Here we list 17 crystals that contain tungsten together with their mean nearest-neighbour distance and density of states near the Fermi level. The values are results of LAK calculations that we run in VASP. We take the mean atomic mass from the formula, not from the calculations.

| crystal | mean atomic mass (u) | mean nearest-neighbour distance (Å) | DOS within 0.2 eV of the Fermi level (states/eV per atom) |
|---|---|---|---|
| WSiGe (F222) | 94.9 | 2.659 | 0.336 |
| WMoN2 (P-6m2) | 77.0 | 2.180 | 0.437 |
| WMo3 (Immm) | 117.9 | 2.770 | 0.488 |
| HfW2MoSi5 (Cm) | 86.9 | 2.597 | 0.036 |
| TaWGe (P3m1) | 145.8 | 2.669 | 0.431 |
| NbWMo2 (F-43m) | 117.2 | 2.799 | 0.456 |
| VWCS (R3m) | 69.7 | 2.225 | 0.762 |
| VWC2 (Pmm2) | 64.7 | 2.165 | 0.750 |
| Ni2WMo (Pmm2) | 99.3 | 2.622 | 0.756 |
| TaW2 (Fmmm) | 182.9 | 2.743 | 0.467 |
| VWSi4 (C2/m) | 57.9 | 2.567 | 0.300 |
| Hf2Ti2WC5 (R3m) | 69.7 | 2.222 | 0.189 |
| W4MoN5 (P-6m2) | 90.1 | 2.186 | 0.529 |
| TiWC2 (R-3m) | 63.9 | 2.180 | 0.299 |
| WSi (Cmmm) | 106.0 | 2.556 | 0.522 |
| NbAlW2 (Heusler) | 121.9 | 2.781 | 0.924 |
| VW2N3 (R32) | 76.8 | 2.149 | 0.536 |

At the top of the range for mean nearest-neighbour distance stands NbWMo2 with 2.799 Å. At the bottom stands VW2N3 with 2.149 Å. Most crystals that have a larger mean nearest-neighbour distance also show a higher mean atomic mass. The tendency does not hold for VWSi4 and WMoN2. With 2.567 Å against 2.180 Å, VWSi4 has the larger mean nearest-neighbour distance, yet its mean atomic mass (57.9 u) is lower than that of WMoN2 (77.0 u). A nearly equal mean nearest-neighbour distance (2.659 Å for WSiGe, 2.669 Å for TaWGe) does not bring a similar mean atomic mass here, since the values are 94.9 u and 145.8 u.